Crystals that contain strontium: volume per atom and formation energy

The data set covers 15 crystals that contain strontium. For each of them the table gives the volume per atom and formation energy, calculated with PBE+U in VASP.

```
crystal	structure	volume per atom (Å³)	formation energy (eV/atom)
SrEuGd4O8	Pmc2_1	15.6	-3.62
Sr2Tl2CoO6	Cmce	15.1	-1.87
SrErMn4O7	Cmc2_1	14.9	-2.48
SrCaV4O8	Imm2	14.8	-2.60
SrMn2Al2O7	C2/c	14.6	-2.73
SrHfNi2O6	R-3c	14.1	-2.31
Sr4MnIrO8	P4/mmm	13.9	-2.53
Sr4Er2Co6O13	Fmmm	13.7	-2.35
SrCaCr4O8	Immm	13.5	-2.47
Sr2MnReO6	Fm-3m	13.3	-2.63
SrNi3Pb4O12	R3	13.3	-1.42
Sr2Zn5Co2F18	P-1	13.1	-2.88
Sr3Fe2MoO9	C2/m	12.6	-2.54
Sr3V2CoO9	P-3m1	12.0	-2.71
Sr2VPO6	I4/mmm	11.0	-2.85
```

The volume per atom ranges from 11.0 Å³ for Sr2VPO6 up to 15.6 Å³ for SrEuGd4O8. In this table I see no clear relation between the formation energy and the volume per atom. The 3 crystals that contain vanadium have a mean volume per atom of 12.6 Å³, the others one of 14.0 Å³.